Values of band gaps were computed with rSCAN in VASP 6.6.1 for 9 crystals of space group Pm that contain nitrogen. They are listed below. All structures used here had previously been relaxed with PBE. The mean atomic mass given in the table is obtained from the formula, not from the calculations.

```
crystal       mean atomic mass (u)  band gap (eV)
HfGe5N8                      46.69           2.01
SiGeSnN4                     39.35           1.93
HfSiGe3SnN8                  46.80           1.83
ZrSiGe3SnN8                  40.57           1.79
Ge5SnN8                      42.42           1.78
Al2Ga6P7N                    43.95           1.04
SiGe3SnPbN8                  48.85           0.92
In3AsPN                      77.39           0.00
AlGaIn2As2N2                 63.03           0.00
```

The mean band gap is 1.71 eV for the 6 crystals that contain germanium and 0.35 eV for all other crystals in the table. There is a tendency for the mean atomic mass to be lower in crystals whose band gap is larger. HfGe5N8 has a larger band gap than ZrSiGe3SnN8 (2.01 eV against 1.79 eV), but its mean atomic mass is higher (46.69 u against 40.57 u).